## Computed surface energy, minimum direct gap and electron affinity of films with (100) faces that contain tellurium

Using Quantum ESPRESSO at the PBE level, we obtain the surface energy, minimum direct gap and electron affinity of 14 films with (100) faces that contain tellurium, listed in the table.

| crystal | crystal structure | film | surface energy (J/m²) | minimum direct gap (eV) | electron affinity (eV) |
|---|---|---|---|---|---|
| InTe(100) | I4/mcm | 8.6 Å | 0.11 | 0.72 | 4.42 |
| B2Te5(100) | I4/m | 16.0 Å | 0.18 | 0.74 | 4.36 |
| Cd2HgTe2Se(100) | I-4m2 | 9.2 Å | 0.17 | 0.87 | 4.34 |
| AgInTe2(100) | P-42_1m | 14.7 Å | -0.05 | 0.83 | 4.26 |
| In2TeS(100) | Pmn2_1 | 8.5 Å | 0.33 | 1.16 | 4.14 |
| Zn3Cd2TeSe4(100) | Imm2 | 8.5 Å | 0.24 | 1.41 | 4.09 |
| Pb5Te4Se(100) | C2/m | 13.2 Å | 0.30 | 0.91 | 3.90 |
| CsLiTeO4(100) | I-4 | 12.1 Å | 0.21 | 2.75 | 3.89 |
| ZnCd2Te3(100) | I-4m2 | 9.1 Å | 0.20 | 1.43 | 3.80 |
| Zn5TeSe4(100) | I-4m2 | 6.2 Å | 0.31 | 1.54 | 3.79 |
| MgCd4TeS4(100) | I-4m2 | 4.3 Å | 0.27 | 1.57 | 3.70 |
| Zn4CdTe4S(100) | Imm2 | 6.5 Å | 0.27 | 1.75 | 3.68 |
| Zn5TeSeS3(100) | Imm2 | 4.0 Å | 0.24 | 1.81 | 3.34 |
| Zn4CdTe5(100) | I-4m2 | 4.4 Å | 0.18 | 2.09 | 3.23 |

The electron affinity and the minimum direct gap tend to run in opposite directions: where the electron affinity is larger, the minimum direct gap is usually smaller. A comparison of CsLiTeO4(100) and MgCd4TeS4(100) runs against this tendency. CsLiTeO4(100) has the larger electron affinity of the two (3.89 eV against 3.70 eV), while its minimum direct gap (2.75 eV) is larger than that of MgCd4TeS4(100) (1.57 eV). The largest value of the minimum direct gap belongs to CsLiTeO4(100) (2.75 eV) and the smallest to InTe(100) (0.72 eV). For the 3 crystals that contain indium, the mean minimum direct gap is 0.90 eV, compared with 1.53 eV for the rest.